**Data set on crystals that contain scandium: mean nearest-neighbour distance and formation energy**

In the table, 11 crystals that contain scandium are listed together with their mean nearest-neighbour distance and formation energy, obtained from PBEsol calculations performed in Quantum ESPRESSO. Unlike the other columns, the mean atomic mass is obtained directly from the composition.

\begin{tabular}{lrrrr}
\hline
crystal & structure & mean nearest-neighbour distance (Å) & formation energy (eV/atom) & mean atomic mass (u) \\
\hline
Rb2NaScF6 & Fm-3m & 2.2437 & -3.3334 & 35.3 \\
ScAlCdAu & F-43m & 2.8697 & -0.4183 & 95.3 \\
Sc4C3 & R-3m & 2.1774 & -0.3432 & 30.8 \\
Sc2InN3 & C2/m & 2.2260 & -1.3168 & 41.1 \\
YSc4AlN6 & Pm & 2.1836 & -1.8325 & 31.6 \\
YScN2 & Cm & 2.2845 & -1.9360 & 40.5 \\
YSc4Al2N7 & Cm & 2.1182 & -1.7379 & 30.1 \\
ScZrPt4 & F-43m & 2.7724 & -0.8888 & 152.8 \\
ScAlInN3 & I4mm & 2.0779 & -0.9682 & 38.1 \\
ScTe & zinc blende & 2.7930 & -0.7425 & 86.3 \\
YScAl2As4 & R-3m & 2.6696 & -0.7956 & 60.9 \\
\hline
\end{tabular}

The smallest mean nearest-neighbour distance was calculated for ScAlInN3, 2.0779 Å, whereas ScAlCdAu reaches the largest mean nearest-neighbour distance in the set, 2.8697 Å. The mean atomic masses roughly follow the mean nearest-neighbour distances, with the higher mean atomic masses found mostly among the crystals of larger mean nearest-neighbour distance. Compare Sc4C3 and ScAlInN3: the mean nearest-neighbour distance is larger for Sc4C3 (2.1774 Å against 2.0779 Å), whereas the mean atomic mass of Sc4C3 is lower (30.8 u against 38.1 u). This does not follow the tendency. A comparison of ScZrPt4 and ScTe shows that a similar mean nearest-neighbour distance (2.7724 Å, 2.7930 Å) does not imply a similar mean atomic mass (152.8 u, 86.3 u).